This table covers 14 crystals of space group Fm-3m. For each crystal it gives mean nearest-neighbour distance and shear modulus. The values come from r2SCAN calculations run in GPAW.

```
crystal     mean nearest-neighbour distance (Å)  shear modulus (GPa)
TaFe3                                     2.570                67.72
K2PtCl6                                   2.576                10.05
Li6CdCl8                                  2.596                19.61
Rb2PtCl6                                  2.597                 9.51
Cs2PtCl6                                  2.629                 7.44
Ta3Fe                                     2.748                68.61
HfTaIr6                                   2.774               197.05
Cs2NaInCl6                                2.791                13.63
Li3Ag                                     2.798                 7.62
NbAg3                                     2.821                34.87
Rb2NaYCl6                                 2.850                12.41
Nb3Ag                                     2.852                34.36
LiAg7                                     2.888                33.18
Cs2AgAsBr6                                2.926                11.95
```

No clear tendency links the mean nearest-neighbour distance to the shear modulus in these data. Of all crystals in the table, HfTaIr6 has the highest shear modulus, with 197.05 GPa. Cs2PtCl6 has the lowest, with 7.44 GPa.